Crystals that contain lutetium: volume per atom and density

Using the unnamed code with PBE, the volume per atom and density of 7 crystals that contain lutetium were calculated, and they are listed in the following table.

| crystal | volume per atom (Å³) | density (g/cm³) |
|---|---|---|
| LuY3O2 (R-3m) | 23.35 | 5.61 |
| La3LuO2 (I4/mmm) | 35.48 | 4.87 |
| LuC (Amm2) | 15.40 | 10.08 |
| Lu3AlAs4 (Pm-3m) | 22.48 | 7.86 |
| LuZrBr6 (P-62m) | 41.38 | 3.74 |
| LuYN2 (P4/mmm) | 14.15 | 8.56 |
| Lu3Pt2 (P6/mmm) | 34.80 | 8.73 |

Crystals with a higher density mostly have a smaller volume per atom. Compared with Lu3AlAs4, Lu3Pt2 has a higher density (8.73 g/cm³ against 7.86 g/cm³) but a larger volume per atom (34.80 Å³ against 22.48 Å³), which runs against the trend. Density is the mean atomic mass divided by the volume per atom. For Lu3Pt2 the mean atomic mass is 183.0 u, against 106.4 u for Lu3AlAs4, and this outweighs the larger volume per atom of Lu3Pt2, which is therefore the denser crystal. The density is almost equal for LuYN2 and Lu3Pt2, at 8.56 g/cm³ and 8.73 g/cm³, while the volume per atom differs clearly, at 14.15 Å³ and 34.80 Å³. The density ranges from 3.74 g/cm³ for LuZrBr6 to 10.08 g/cm³ for LuC.

With PBE, volumes usually come out slightly larger than measured, so the densities are slightly too low.